Aluminium-doped crystals compared by distance to the site's neighbours, change in volume per atom and maximum gap near the Fermi level

The table below lists the distance to the site's neighbours, change in volume per atom and maximum gap near the Fermi level of 8 aluminium-doped crystals, all calculated with PBEsol in VASP 6.6.1.

```
crystal	crystal structure	defect	mean distance to neighbours (Å)	change in volume (%)	max. gap near the Fermi level (eV)
BN	zinc blende	Al-doped, cell of 54 atoms	1.75	2.702	4.10
Li2SiO3	Cmc2_1	Al-doped, cell of 36 atoms	1.76	1.022	5.01
BC2N	Pmm2	Al-doped, cell of 32 atoms	1.79	4.811	1.08
SiGe2SnO8	C2/m	Al-doped, cell of 48 atoms	1.91	-1.718	2.15
ZnCdSn2O6	R3	Al-doped, cell of 40 atoms	1.95	-1.966	1.31
Sc3InN4	P2/c	Al-doped, cell of 32 atoms	2.19	-2.067	0.82
Cd3HgSeS3	R3m	Al-doped, cell of 32 atoms	2.35	-0.646	0.36
Zn5HgSe3S3	P3m1	Al-doped, cell of 36 atoms	2.42	1.279	0.56
```

The distance to the site's neighbours and the maximum gap near the Fermi level are broadly linked in an inverse way, in that crystals with a larger distance to the site's neighbours mostly show a smaller maximum gap near the Fermi level. Compare Al-doped Li2SiO3 and Al-doped BN: the distance to the site's neighbours is larger for Al-doped Li2SiO3 (1.76 Å, against 1.75 Å), while the maximum gap near the Fermi level is larger (5.01 eV, against 4.10 eV). No crystal here exceeds Al-doped Zn5HgSe3S3 in distance to the site's neighbours, which reaches 2.42 Å, and none falls below Al-doped BN, at 1.75 Å.